## Computed density and volume per atom across crystals of space group I-42m

Set: 10 crystals of space group I-42m. Quantities: density and volume per atom. Source: GFN1-xTB calculations in tblite. Mean atomic mass is a property of the formula, not an output of the calculations.

| crystal | mean atomic mass (u) | density (g/cm³) | volume per atom (Å³) |
|---|---|---|---|
| B4SbP3 | 32.2 | 4.13 | 12.97 |
| Al4As3N | 43.3 | 3.86 | 18.63 |
| Ga4As3N | 64.7 | 5.21 | 20.60 |
| Al4As3P | 45.5 | 3.50 | 21.55 |
| Al3InP4 | 40.0 | 2.94 | 22.60 |
| Si7Sn | 39.4 | 2.86 | 22.91 |
| Ga4As3P | 66.8 | 4.70 | 23.59 |
| Ga4SbAs2P | 72.7 | 4.88 | 24.72 |
| In8As7P | 92.1 | 5.48 | 27.90 |
| In4SbAs2P | 95.2 | 5.44 | 29.07 |

In most cases, where the density is higher, the mean atomic mass is higher. Compare B4SbP3 and Al4As3P. B4SbP3 has the higher density, 4.13 g/cm³ against 3.50 g/cm³. Its mean atomic mass, 32.2 u, is still lower than the 45.5 u of Al4As3P. Al4As3P has a higher mean atomic mass than B4SbP3. Its volume per atom is larger, 21.55 Å³ against 12.97 Å³. Since density is mass over volume per atom, Al4As3P ends up less dense. The 7 crystals that contain arsenic have a mean density of 4.72 g/cm³. The rest average 3.31 g/cm³.